The following table gives the calculated band gap, elastic constant C12 and Fermi velocity for each of 9 crystals that contain antimony. All values were obtained with r2SCAN in the unnamed code.

| crystal | structure | band gap (eV) | C12 (GPa) | mean Fermi velocity (×10⁵ m/s) |
|---|---|---|---|---|
| Mo2SbAs | P-6m2 | 0.0 | 96.73 | 5.12 |
| MnPtSb | half-Heusler | 0.0 | 101.05 | 8.15 |
| MoSb | CsCl type | 0.0 | 109.42 | 5.08 |
| Mo2SbP | P-6m2 | 0.0 | 104.02 | 4.99 |
| In2SbAs | P-4m2 | 0.0 | 24.08 | 9.98 |
| InAuSb2 | P-4m2 | 0.0 | 35.46 | 6.98 |
| LaPtSb | P-6m2 | 0.0 | 130.91 | 3.64 |
| InSb | rock salt | 0.0 | 23.05 | 9.64 |
| MnPdSb | half-Heusler | 0.0 | 90.07 | 8.62 |

The highest elastic constant C12 in the table belongs to LaPtSb (130.91 GPa), the lowest to InSb (23.05 GPa). On the whole, crystals with a higher elastic constant C12 have a lower Fermi velocity. The tendency does not hold in every case. Compare MnPtSb and Mo2SbAs: the former has the higher elastic constant C12 (101.05 GPa against 96.73 GPa), but its Fermi velocity is higher (8.15 ×10⁵ m/s against 5.12 ×10⁵ m/s). For the 3 crystals that contain indium, the mean elastic constant C12 amounts to 27.53 GPa, compared with 105.37 GPa for the remainder of the table.